**Crystals of space group Imm2 compared by mean nearest-neighbour distances**

Tblite calculations at the GFN1-xTB level gave the mean nearest-neighbour distances of the 11 crystals of space group Imm2 listed here. Mean atomic masses are taken from the formula and were not calculated. That a crystal appears here does not mean it can be made. Some exist only on paper, and these calculations do not decide the question.

<table>
<tr><th>crystal</th><th>mean atomic mass (u)</th><th>mean nearest-neighbour distance (Å)</th></tr>
<tr><td>Ge3Sn</td><td>84.1</td><td>2.5057</td></tr>
<tr><td>Ge5Sn</td><td>80.3</td><td>2.4998</td></tr>
<tr><td>Ge9Sn</td><td>77.2</td><td>2.4986</td></tr>
<tr><td>AlGa4SbAs4</td><td>72.7</td><td>2.4952</td></tr>
<tr><td>Si2Ge7Sn</td><td>68.3</td><td>2.4828</td></tr>
<tr><td>Si5Ge10Sn</td><td>61.6</td><td>2.4670</td></tr>
<tr><td>Al3In2As4P</td><td>64.1</td><td>2.4216</td></tr>
<tr><td>Si3Ge4Sn2C</td><td>62.4</td><td>2.3669</td></tr>
<tr><td>Ti4MoCN4</td><td>35.5</td><td>2.0730</td></tr>
<tr><td>Si4Ge2SnC3</td><td>41.2</td><td>2.0592</td></tr>
<tr><td>Ge3C2</td><td>48.4</td><td>2.0473</td></tr>
</table>

Ge3Sn has the largest mean nearest-neighbour distance in the table (2.5057 Å), and Ge3C2 has the smallest (2.0473 Å). Where the mean atomic mass is higher, the mean nearest-neighbour distance is mostly larger as well. One exception: Ge3C2 has a higher mean atomic mass than Ti4MoCN4 (48.4 u against 35.5 u), while its mean nearest-neighbour distance is smaller (2.0473 Å against 2.0730 Å).